Table of density and lattice parameter a for crystals of space group Pm-3n

Below are the density and lattice parameter a of 12 crystals of space group Pm-3n. These were computed, not measured. We used PET-OMat-S as run in UPET.

```
crystal,density (g/cm³),a (Å)
V3As,7.1,4.7308
V3Cu,6.9,4.7033
V3Ga,6.7,4.7865
IrMo3,12.9,4.9833
NbGe3,7.5,5.1649
Mo3Ge,9.8,4.9550
V3Pd,7.8,4.8038
V3Al,5.4,4.8071
Nb3Pt,11.2,5.1999
V3Ge,6.9,4.7638
Ti3Hg,8.1,5.1993
MoGe3,8.1,5.0539
```

Density and lattice parameter a tended to rise together. A higher density usually came with a larger lattice parameter a. An exception appeared with V3As. Its density of 7.1 g/cm³ exceeded the 5.4 g/cm³ of V3Al. Its lattice parameter a of 4.7308 Å was nonetheless smaller than that of V3Al, which was 4.8071 Å.